Maximum shift of a host atom, maximum atomic spin moment and maximum gap near the Fermi level for a set of point defects in crystals that contain magnesium

For 9 point defects in crystals that contain magnesium, the maximum shift of a host atom, maximum atomic spin moment and maximum gap near the Fermi level were calculated with PBEsol, using the unnamed code. The values are given in the table below.

```
crystal	crystal structure	defect	max. shift of a host atom (Å)	max. spin moment of an atom (μB)	max. gap near the Fermi level (eV)
MgZnO2	P4/mmm	F interstitial, cell of 33 atoms	0.932	0.55	1.15
Mg3BN3	P4/mmm	B interstitial, cell of 57 atoms	0.720	0.06	0.59
MgCoGeO4	Imma	Ge vacancy, cell of 27 atoms	0.450	2.60	0.31
MgZnSn2O6	R3	Sn vacancy (site 1 of 2), cell of 39 atoms	0.281	0.47	1.75
MgTiO3	–	Mg-on-Ti antisite, sheet, cell of 30 atoms	0.266	0.28	3.17
Mg6NiO8	Fm-3m	Mg interstitial, cell of 31 atoms	0.245	0.79	1.86
Mg5ZnO6	Cm	Mg vacancy (site 4 of 5), cell of 35 atoms	0.229	0.18	2.73
KMgF3	cubic perovskite	Mg vacancy, cell of 39 atoms	0.122	0.20	7.18
MgH2	rutile	Mg vacancy, cell of 47 atoms	0.104	0.16	3.03
```

The Mg vacancy in KMgF3 is found to have the largest maximum gap near the Fermi level in the table (7.18 eV), while the Ge vacancy in MgCoGeO4 has the smallest (0.31 eV). For most entries, a larger maximum gap near the Fermi level is accompanied by a smaller maximum shift of a host atom. An exception is found in the F interstitial in MgZnO2 and the Ge vacancy in MgCoGeO4: the F interstitial in MgZnO2 has the larger maximum gap near the Fermi level of the two (1.15 eV against 0.31 eV), yet its maximum shift of a host atom is larger than that of the Ge vacancy in MgCoGeO4 (0.932 Å against 0.450 Å).